# Band gap and net spin moment per atom across crystals that contain sulfur

The numbers in this table are calculated, not measured: band gap and net spin moment per atom for 6 crystals that contain sulfur, from HSE06 runs in VASP. All geometries had been relaxed with PBE before this step. The mean atomic mass is not a calculated result. It follows directly from the formula. One caveat: calculations of this type can't tell whether all of these crystals can be made, and some are only on paper.

| crystal | mean atomic mass (u) | band gap (eV) | net moment per atom (μB) |
|---|---|---|---|
| LaGdSO2 (P3m1) | 72.04 | 4.2 | 1.40 |
| MnZnS2 (P3m1) | 46.11 | 2.2 | 1.25 |
| MnZnSeS (P3m1) | 57.84 | 1.7 | 1.25 |
| V4GeS8 (F-43m) | 40.99 | 0.0 | 0.36 |
| NaCrP2S7 (C2) | 32.85 | 2.8 | 0.27 |
| MnS (I-4m2) | 43.50 | 3.3 | 0.00 |

Mean atomic mass and net spin moment per atom tend to go up together here: where the mean atomic mass is higher, the net spin moment per atom is mostly larger as well. Compare MnS with V4GeS8: mean atomic mass is 43.50 u and 40.99 u, net spin moment per atom is 0.00 μB and 0.36 μB. So MnS has the higher mean atomic mass but the smaller net spin moment per atom. The net spin moment per atom runs from 0.00 μB for MnS up to 1.40 μB for LaGdSO2.